### Computed interlayer binding energy and mean nearest-neighbour distance for a set of sheets that contain tellurium

For 7 sheets that contain tellurium, the interlayer binding energy and mean nearest-neighbour distance listed here were calculated with rVV10, using the unnamed plane-wave code.

```
crystal	form	binding energy of the two layers (J/m²)	mean nearest-neighbour distance (Å)
GePbTeSe2	turned 180°, Se over Se	0.6007	2.7895
As2Te2S	parallel, Te over As	0.4052	2.8168
SnBiSbTe4	turned 180°, Te over Bi	0.3995	3.1348
GeBi2Te3Se	turned 180°, Se over a deeper Te	0.3909	3.0181
GaGeSbTe4	parallel, Te over Te	0.3355	2.9080
WTeSe	turned 180°, Se over Te	0.3160	2.6448
SnSb2Te4	turned 180°, Te over Te	0.2436	3.1127
```

Within this set, knowing the mean nearest-neighbour distance gives no clear indication of the interlayer binding energy. At the top of the range in mean nearest-neighbour distance stands SnBiSbTe4 with 3.1348 Å, while WTeSe, with 2.6448 Å, sits at the bottom.